All 16 crystals of space group P-3m1 in the table were calculated in the unnamed code with r2SCAN+rVV10, and the formation energy and density of states near the Fermi level given are the resulting values.

| crystal | formation energy (eV/atom) | DOS within 0.2 eV of the Fermi level (states/eV per atom) |
|---|---|---|
| Ge2Sb2Te5 | -0.086 | 0.10 |
| Al3Pt2 | -1.056 | 0.16 |
| In2Ge2Te5 | -0.232 | 0.22 |
| BaCaSi4 | -0.433 | 0.22 |
| AlBP2 | 0.108 | 0.26 |
| Ga2PN | 0.276 | 0.31 |
| In2PN | 0.301 | 0.34 |
| TaSnSe4 | -0.631 | 0.35 |
| Ti3Al2Mo | -0.425 | 0.39 |
| AuRhSn2 | -0.351 | 0.41 |
| NiAuSn2 | -0.222 | 0.42 |
| Al3Ir2 | -0.812 | 0.50 |
| Al3Ni2Rh | -0.788 | 0.54 |
| Al3CoNi2 | -0.595 | 0.64 |
| Ga2Fe2Te5 | -0.116 | 0.68 |
| Al3Co2 | -0.350 | 0.75 |

We see no consistent pattern between the formation energy and the density of states near the Fermi level among these entries. Taking only the 3 crystals that contain nickel, the mean density of states near the Fermi level is 0.53 states/eV per atom. For the others it is 0.36 states/eV per atom.